The table lists 13 films with (11-20) faces together with their minimum direct gap and ionisation energy. All values were calculated with revTPSS in VASP. The crystal structures were relaxed beforehand with PBEsol.

```
crystal,crystal structure,film,minimum direct gap (eV),ionisation energy (eV)
Y2O3(11-20),P-3m1,7.3 Å,3.1,4.28
Ge2TeS(11-20),R3m,6.0 Å,0.7,4.73
SnPbSeS(11-20),R3m,4.2 Å,1.6,4.71
Al2AsP(11-20),R3m,9.9 Å,1.3,5.55
AlGaInAs3(11-20),P3m1,6.2 Å,0.6,5.13
AlBP2(11-20),R3m,7.0 Å,1.1,5.41
LiNbO3(11-20),R3c,10.3 Å,3.2,6.93
In2AsP(11-20),P3m1,8.4 Å,1.5,5.25
CsRbH2(11-20),R-3m,10.7 Å,2.5,3.16
Hg2SeS(11-20),P3m1,8.5 Å,1.0,5.57
GeSn2Te2Se(11-20),P3m1,4.3 Å,1.0,4.68
KMgAs(11-20),P6_3mc,4.5 Å,1.2,2.97
Al2InAsP2(11-20),P3m1,8.0 Å,1.5,5.42
```

Of all the crystals, LiNbO3(11-20) has the highest ionisation energy, with 6.93 eV. At the other end stands KMgAs(11-20), with 2.97 eV. Now we compare the minimum direct gap with the ionisation energy. In this table, no clear relation between them can be seen.